For 10 tantalum-doped crystals, change in volume per atom and distance to the site's neighbours were calculated with PBEsol, using the unnamed code. The results are collected below.

```
crystal,crystal structure,defect,change in volume (%),mean distance to neighbours (Å)
Al5Mo,R-3c,"Ta-doped, cell of 48 atoms",0.560,2.795
Ti2SiGe,P2_1/m,"Ta-doped, cell of 32 atoms",0.179,2.638
ThGa2,P6/mmm,"Ta-doped, cell of 24 atoms",-3.364,3.103
ZnS,zinc blende,"Ta-doped, cell of 54 atoms",0.918,2.387
InCuSe2,I-42d,"Ta-doped, cell of 32 atoms",-0.561,2.487
Pt2W,Immm,"Ta-doped, cell of 27 atoms",0.484,2.778
WN,wurtzite,"Ta-doped, cell of 36 atoms",0.598,2.074
HfNi2Si2,I4/mmm,"Ta-doped, cell of 45 atoms",-0.586,2.934
TiCr2,cubic Laves,"Ta-doped, cell of 24 atoms",0.457,2.853
ReO3,P6_322,"Ta-doped, +1.5% biaxial strain in the (0001) plane, cell of 24 atoms",1.385,1.970
```

Distance to the site's neighbours and change in volume per atom mostly change in opposite directions, with larger distances to the site's neighbours going along with smaller changes in volume per atom. Ta-doped Al5Mo and Ta-doped InCuSe2 go against this. Ta-doped Al5Mo has the larger distance to the site's neighbours (2.795 Å against 2.487 Å), yet its change in volume per atom, 0.560 %, is larger than that of Ta-doped InCuSe2, -0.561 %. No crystal in the table exceeds the distance to the site's neighbours of Ta-doped ThGa2, 3.103 Å, and none falls below that of Ta-doped ReO3, 1.970 Å.